## Calculated band gap and density of crystals of space group Pm

Listed here are 13 crystals of space group Pm together with their band gap and density, which were computed with LDA using CP2K.

| crystal | band gap (eV) | density (g/cm³) |
|---|---|---|
| GaAl3N4 | 3.792 | 4.12 |
| BiSbAs2O8 | 3.015 | 5.97 |
| Si2Ge3SnN8 | 2.737 | 5.02 |
| ZrTi2Pb3O9 | 1.934 | 8.28 |
| Si3Ge2CN8 | 1.692 | 4.18 |
| Bi2Sb2Te2SeS3 | 0.444 | 6.76 |
| Al3GaInSb5 | 0.360 | 4.96 |
| Al2GaInSb2As2 | 0.213 | 4.97 |
| Si3Sn | 0.174 | 3.74 |
| GaIn3SbP3 | 0.000 | 5.10 |
| AlBSbAs | 0.000 | 4.85 |
| ZnHg3Te2Se2 | 0.000 | 7.65 |
| Fe3NiAs4 | 0.000 | 8.62 |

Of all the crystals in the table, Fe3NiAs4 shows the highest density (8.62 g/cm³) and Si3Sn the lowest (3.74 g/cm³). The band gap and the density show no clear relation to each other in this table. Volumes from LDA tend to come out slightly smaller than measured ones, which makes the densities slightly too high. Some of the crystals considered here exist only on paper, and calculations of this kind cannot tell whether all of them can be made.